For 8 point defects in crystals that contain zinc, the density of states near the Fermi level, maximum shift of a host atom, outward shift of the neighbours and defect formation energy were calculated with PBEsol using VASP, and the results are gathered in the following table.

```
crystal     crystal structure                                                                      defect  DOS within 0.4 eV of the Fermi level (states/eV per atom)  max. shift of a host atom (Å)  mean outward shift of neighbours (Å)  defect formation energy (eV)
ZrZnNi4                 F-43m                                                Zr vacancy, cell of 23 atoms                                                      0.758                            0.3                                 -0.07                         4.180
Ti2ZnPd                P4/mmm  Zn-on-Ti antisite, +2% biaxial strain in the (001) plane, cell of 32 atoms                                                      1.072                            0.1                                 -0.02                         0.084
Na2ZnFeAs2              P-4m2                                                Fe vacancy, cell of 23 atoms                                                      0.521                            0.1                                 -0.01                        -0.241
ZnCu6Ge                 P-6m2                           Zn-on-Cu antisite (site 2 of 2), cell of 24 atoms                                                      0.300                            0.1                                  0.02                         0.002
ZnAg6Sn                  Pmm2                                         Sn-on-Zn antisite, cell of 32 atoms                                                      0.278                            0.1                                  0.06                        -0.199
ScTaZnRe                F-43m                                         Sc-on-Re antisite, cell of 32 atoms                                                      0.708                            0.1                                  0.10                         1.807
ZnCuSe2                   R3m                                         Se-on-Cu antisite, cell of 28 atoms                                                      0.373                            0.2                                  0.22                         0.870
ZnCuO2                   P3m1                         O vacancy (next to 1 Cu and 3 Zn), cell of 35 atoms                                                      0.528                            0.3                                  0.29                         2.787
```

Of all the crystals listed, the Zr vacancy in ZrZnNi4 shows the highest defect formation energy (4.180 eV), while the lowest defect formation energy belongs to the Fe vacancy in Na2ZnFeAs2 (-0.241 eV). As a rough tendency, rather than a strict rule, the defect formation energy is higher for those crystals whose maximum shift of a host atom is larger. The Se-on-Cu antisite in ZnCuSe2 runs against this tendency: its maximum shift of a host atom of 0.2 Å is larger than that of the Sc-on-Re antisite in ScTaZnRe (0.1 Å), yet its defect formation energy, 0.870 eV, is lower than the 1.807 eV found for the Sc-on-Re antisite in ScTaZnRe.